Here we compare 11 crystals that contain silicon. For each, the table gives the volume per atom, elastic constant C12 and Poisson's ratio. These were calculated with MACE-MPA-0, using MACE 0.3.16.

| crystal | volume per atom (Å³) | C12 (GPa) | Poisson's ratio |
|---|---|---|---|
| SiPbO3 (cubic perovskite) | 10.7 | 138 | 0.2959 |
| NiSi (P2_13) | 11.2 | 147 | 0.3445 |
| Li2ZrSiO5 (P4/nmm) | 11.3 | 39 | 0.2828 |
| Fe3Si (Cu3Au type) | 11.3 | 164 | 0.3489 |
| Co5Ni2Si2Ge2 (P3m1) | 11.8 | 188 | 0.3515 |
| VCoNiSi6 (I4mm) | 13.9 | 94 | 0.3260 |
| LaGdSi4 (I-4m2) | 20.4 | 72 | 0.2905 |
| TiSiO4 (P-3m1) | 20.6 | 83 | 0.3860 |
| Si2Ge (I-4m2) | 21.3 | 29 | 0.2600 |
| Si6SnPb (P-42m) | 24.5 | 48 | 0.3191 |
| SiSnSe4 (I-4) | 30.3 | 1 | 0.2374 |

The Poisson's ratio and the elastic constant C12 tend to go together. A higher Poisson's ratio mostly comes with a higher elastic constant C12. One exception is TiSiO4 against NiSi. TiSiO4 has the higher Poisson's ratio (0.3860 against 0.3445). Yet its elastic constant C12 is lower: 83 GPa against 147 GPa. The Poisson's ratio is highest for TiSiO4 (0.3860). It is lowest for SiSnSe4 (0.2374). The mean Poisson's ratio is 0.3407 for the 3 crystals that contain nickel. It is 0.3026 for the others.